This table gives outward shift of the neighbours and maximum shift of a host atom for 11 lanthanum vacancies in crystals that contain oxygen. The values are not measured. They were calculated with MACE-MPA-0, using MACE.

| crystal | crystal structure | defect | mean outward shift of neighbours (Å) | max. shift of a host atom (Å) |
|---|---|---|---|---|
| La3AlO | Pm-3m | La vacancy, cell of 39 atoms | 0.06 | 0.255 |
| LaAl2BiO6 | I-42m | La vacancy, cell of 39 atoms | 0.10 | 0.160 |
| LaAlO3 | Imma | La vacancy, cell of 39 atoms | 0.10 | 0.246 |
| LaGaO3 | R-3c | La vacancy, cell of 29 atoms | 0.18 | 0.179 |
| SrLaCuO4 | I4mm | La vacancy, cell of 34 atoms | 0.23 | 0.327 |
| LiLa4AuO8 | Cmmm | La vacancy (site 2 of 2), cell of 27 atoms | 0.24 | 0.354 |
| La2AlFeO6 | R-3 | La vacancy, cell of 39 atoms | 0.24 | 0.247 |
| La2TiZnO6 | R-3 | La vacancy, cell of 29 atoms | 0.26 | 0.264 |
| LaYO3 | P2/m | La vacancy, cell of 29 atoms | 0.37 | 1.882 |
| La2SeO2 | P-3m1 | La vacancy, cell of 29 atoms | 0.42 | 0.428 |
| La2O3 | P-3m1 | La vacancy, +1% biaxial strain in the (0001) plane, cell of 29 atoms | 0.43 | 1.030 |

The outward shift of the neighbours and the maximum shift of a host atom tend to rise together: a larger outward shift of the neighbours usually goes with a larger maximum shift of a host atom. Compare the La vacancy in LaGaO3 and the La vacancy in La3AlO. The La vacancy in LaGaO3 has the larger outward shift of the neighbours, 0.18 Å against 0.06 Å. Its maximum shift of a host atom, however, is smaller: 0.179 Å against 0.255 Å. Among these crystals, the maximum shift of a host atom ranges from 0.160 Å for the La vacancy in LaAl2BiO6 to 1.882 Å for the La vacancy in LaYO3.